## Effective electron mass and band gap of crystals that contain cadmium

For 14 crystals that contain cadmium, the effective electron mass and band gap given here were computed at the PBE level using GPAW 26.7.0. The crystal structures used here had previously been relaxed with r2SCAN. The mean atomic mass given in the table is derived from the composition alone.

| crystal | structure | electron mass (mₑ) | band gap (eV) | mean atomic mass (u) |
|---|---|---|---|---|
| CdP2 | I4_122 | 0.30 | 0.64 | 58.1 |
| Mg3ZnBe2Cd2S8 | P2 | 0.24 | 2.64 | 39.9 |
| Zn2CdHgS4 | Cm | 0.11 | 0.86 | 71.5 |
| MgCd2SnS4 | P3m1 | 0.82 | 1.16 | 62.0 |
| Cd2HF3 | Pn-3m | 0.87 | 2.81 | 47.1 |
| ZnCd5Se5S | Cm | 0.07 | 0.68 | 87.9 |
| MgZn4CdO6 | P2/m | 0.19 | 0.71 | 41.2 |
| Cd6SeS5 | P3m1 | 0.11 | 0.80 | 76.1 |
| Mg3Be3Cd2S8 | Cmm2 | 0.26 | 2.88 | 36.3 |
| Cd4H5F3 | P-43m | 0.32 | 0.82 | 42.6 |
| Zn2CdSnTe2Se2 | Cmm2 | 0.41 | 0.44 | 96.9 |
| Mg3Zn2BeCd2S8 | Cmm2 | 0.22 | 2.40 | 43.4 |
| Cd2Sn3O8 | C2/m | 0.21 | 1.24 | 54.5 |
| Ga2CdS4 | I-4 | 0.22 | 2.26 | 54.3 |

Within this table, knowing the effective electron mass of a crystal gives little indication of its band gap.